### Degree of spin polarisation near the Fermi level and net spin moment per atom across crystals that contain nitrogen

I ran PBEsol calculations in VASP for 10 crystals that contain nitrogen, and the table collects the resulting degree of spin polarisation near the Fermi level and net spin moment per atom.

```
crystal	degree of spin polarisation (%)	net moment per atom (μB)
VFe2N3 (P-3m1)	47.0	0.6
Mn2Zn2N (Cmmm)	45.3	0.7
ZrTiCr2N4 (Pmm2)	52.8	0.5
Fe4N (P-43m)	60.2	1.4
Hf3VN4 (Pm-3m)	25.8	0.2
Zr4CrN5 (I4/m)	21.2	0.3
HfTi2Cr2N5 (R3m)	9.3	0.5
MnTlCuN2 (P-4m2)	43.4	0.5
Nb3V2N5 (I4/mmm)	17.6	0.1
Ni4N (Pm-3m)	45.3	0.3
```

Crystals with a larger net spin moment per atom tend to have a higher degree of spin polarisation near the Fermi level as well, though this is a tendency rather than a strict rule. The trend does not hold everywhere. HfTi2Cr2N5 has a larger net spin moment per atom than Hf3VN4 (0.5 μB vs. 0.2 μB), and still its degree of spin polarisation near the Fermi level (9.3 %) is lower than that of Hf3VN4 (25.8 %). Fe4N has the largest net spin moment per atom, at 1.4 μB, while Nb3V2N5 has the smallest, at 0.1 μB.